All 12 boron-doped crystals that contain nitrogen in the table were calculated in VASP with PBE, and the distance to the site's neighbours, change in volume per atom and substitution energy given are the resulting values.

```
crystal    crystal structure                     defect  mean distance to neighbours (Å)  change in volume (%)  substitution energy (eV)
SiC2N4                 Pn-3m  B-doped, cell of 28 atoms                           1.3094                 -0.75                      0.42
Si3N4                 P6_3/m  B-doped, cell of 28 atoms                           1.6162                 -2.45                      2.61
Ge3N4                 P6_3/m  B-doped, cell of 28 atoms                           1.6225                 -3.75                      0.52
Si2GeN4                I-42d  B-doped, cell of 28 atoms                           1.6231                 -3.93                      0.28
GaAlN2                Pmc2_1  B-doped, cell of 32 atoms                           1.6680                 -3.74                      0.30
Al2GaN3                 P3m1  B-doped, cell of 48 atoms                           1.6812                 -2.45                      0.32
Zr3Si3N8                  R3  B-doped, cell of 28 atoms                           1.7278                 -1.22                      1.56
Nb2W3C2N3              P-6m2  B-doped, cell of 40 atoms                           2.2406                  0.38                      0.23
HfTiN                   Cmmm  B-doped, cell of 24 atoms                           2.2562                  1.94                      2.85
ScZr3N4                Pm-3m  B-doped, cell of 32 atoms                           2.3048                  1.30                      2.77
Zr2Hf2CN3               R-3m  B-doped, cell of 32 atoms                           2.3206                  1.18                      2.19
Hf5C2N3                 R-3m  B-doped, cell of 30 atoms                           2.3274                  1.25                      2.44
```

B-doped HfTiN has the largest change in volume per atom in the table, at 1.94 %, while B-doped Si2GeN4 has the smallest change in volume per atom, at -3.93 %. Broadly speaking, crystals whose change in volume per atom is larger mostly have a larger distance to the site's neighbours too. This does not hold for B-doped SiC2N4 and B-doped GaAlN2. The change in volume per atom of B-doped SiC2N4 is larger (-0.75 % against -3.74 %), but its distance to the site's neighbours of 1.3094 Å is smaller than the 1.6680 Å of B-doped GaAlN2. All defects are taken as neutral, with energies referred to the pure elements for any atoms added or removed.